### Maximum zone-centre phonon frequency without LO shift and density of crystals of space group Pnma that contain selenium

r2SCAN calculations in the unnamed code gave the maximum zone-centre phonon frequency without LO shift and density listed here for 7 crystals of space group Pnma that contain selenium.

```
crystal  max. phonon at Γ, no LO shift (cm⁻¹)  density (g/cm³)
CuPSe                                  420.14            4.965
Sc2Se3                                 274.37            5.109
LaScSe3                                266.77            5.384
LaYSe3                                 209.28            5.403
LaInSe3                                194.44            6.066
LaLuSe3                                207.98            6.651
ThSe2                                  201.04            8.367
```

Where the maximum zone-centre phonon frequency without LO shift is higher, the density tends to be lower. Compare LaLuSe3 and LaInSe3: the maximum zone-centre phonon frequency without LO shift is 207.98 cm⁻¹ against 194.44 cm⁻¹, so higher for LaLuSe3, but the density of LaLuSe3, 6.651 g/cm³, is higher than the 6.066 g/cm³ of LaInSe3.